Net spin moment per atom and density of states near the Fermi level of crystals of space group I4/mmm

The net spin moment per atom and density of states near the Fermi level were calculated for 11 crystals of space group I4/mmm. The method is PBEsol. The program is GPAW. The geometries used here were relaxed with another method, PBE. The calculations do not give the mean atomic mass. The formula does.

```
crystal   net moment per atom (μB)  DOS within 0.2 eV of the Fermi level (states/eV per atom)  mean atomic mass (u)
Co2Au                          1.1                                                       0.88                   105
Mn2Au                          2.3                                                       0.72                   102
FePd3                          1.0                                                       0.75                    94
LaCo2As2                       0.3                                                       0.62                    81
BaCr2As2                       0.9                                                       0.75                    78
SrCr2As2                       0.0                                                       0.69                    68
LuFe2B2                        0.6                                                       0.58                    62
CsMn2P2                        0.7                                                       0.67                    61
Sr2RhO4                        0.1                                                       0.48                    49
Sr2CrO4                        0.3                                                       0.39                    42
MgFe2B2                        0.5                                                       0.46                    32
```

The largest value of the net spin moment per atom is 2.3 μB, for Mn2Au. The smallest is 0.0 μB, for SrCr2As2. Crystals with a larger net spin moment per atom mostly have a higher density of states near the Fermi level.

MgFe2B2 is an exception. Its net spin moment per atom is larger than that of SrCr2As2 (0.5 μB against 0.0 μB). But its density of states near the Fermi level is lower: 0.46 states/eV per atom against 0.69 states/eV per atom. Among the crystals, 3 contain strontium. On average, their net spin moment per atom is 0.1 μB. The remaining crystals average 0.9 μB.